The table below gives density of states near the Fermi level, surface energy and mean nearest-neighbour distance for 9 films that contain aluminium, all calculated with PBE using VASP.

| crystal | crystal structure | film | DOS within 0.2 eV of the Fermi level (states/eV per atom) | surface energy (J/m²) | mean nearest-neighbour distance (Å) |
|---|---|---|---|---|---|
| AlCu(110) | P4/mmm | 6.2 Å | 0.417 | 1.140 | 2.595 |
| Zn2Al5(100) | C2/m | 4.7 Å | 0.427 | 0.798 | 2.706 |
| MgAl(10-10) | R-3m | 5.3 Å | 0.434 | 0.712 | 2.834 |
| Al7Cu(11-20) | R-3m | 5.7 Å | 0.456 | 0.955 | 2.674 |
| Al2CoPt(110) | P4/mmm | 8.5 Å | 0.462 | 1.398 | 2.492 |
| AlNi(110) | CsCl type | 12.3 Å | 0.493 | 1.563 | 2.474 |
| TiAlAgRu(110) | F-43m | 8.9 Å | 0.840 | 1.476 | 2.558 |
| Al2CoRu(110) | Heusler | 8.3 Å | 0.857 | 2.278 | 2.509 |
| Ti2AlGa(110) | P4/mmm | 4.0 Å | 2.159 | 1.597 | 2.757 |

Density of states near the Fermi level ranges from 0.417 states/eV per atom for AlCu(110) up to 2.159 states/eV per atom for Ti2AlGa(110). Sorting by surface energy puts the crystals roughly, but not exactly, in order of rising density of states near the Fermi level. AlCu(110) does not fit the trend. Compared with MgAl(10-10), its surface energy is higher (1.140 J/m² against 0.712 J/m²), while its density of states near the Fermi level is lower (0.417 states/eV per atom against 0.434 states/eV per atom).